Calculated density and formation energy of crystals of space group P-6m2 that contain selenium

The table lists the calculated density and formation energy of 15 crystals of space group P-6m2 that contain selenium, obtained with PBEsol in GPAW.

| crystal | density (g/cm³) | formation energy (eV/atom) |
|---|---|---|
| Ag6SeC | 8.988 | 0.6779 |
| Cu4Te3Se | 7.849 | -0.0221 |
| Cu6SeC | 7.820 | 0.5508 |
| Co2SeS | 7.313 | -0.2837 |
| Ni2SeS | 6.882 | -0.3192 |
| Cu4As2Se | 6.355 | 0.2554 |
| Cu3SeO2 | 6.222 | -0.1747 |
| CsLaTi2Se6 | 5.834 | -1.2647 |
| Ba3Te2Se | 5.196 | -1.8040 |
| Zn4As2Se | 4.994 | -0.1206 |
| Sc2GaInSe6 | 4.935 | -0.9074 |
| Y4AsPSe3 | 4.875 | -1.4218 |
| Mg4Te3Se | 4.763 | -0.9177 |
| Y2Se2S | 4.228 | -1.7107 |
| Ca4As2Se | 2.567 | -1.0590 |

Ag6SeC has the highest density in the table (8.988 g/cm³), and Ca4As2Se has the lowest density (2.567 g/cm³). In general, the formation energy is higher for crystals whose density is higher. Ba3Te2Se runs against this tendency: its density is higher than that of Mg4Te3Se (5.196 g/cm³ vs. 4.763 g/cm³), but its formation energy is lower (-1.8040 eV/atom vs. -0.9177 eV/atom). The 4 crystals that contain arsenic have a mean density of 4.698 g/cm³, the others one of 6.366 g/cm³.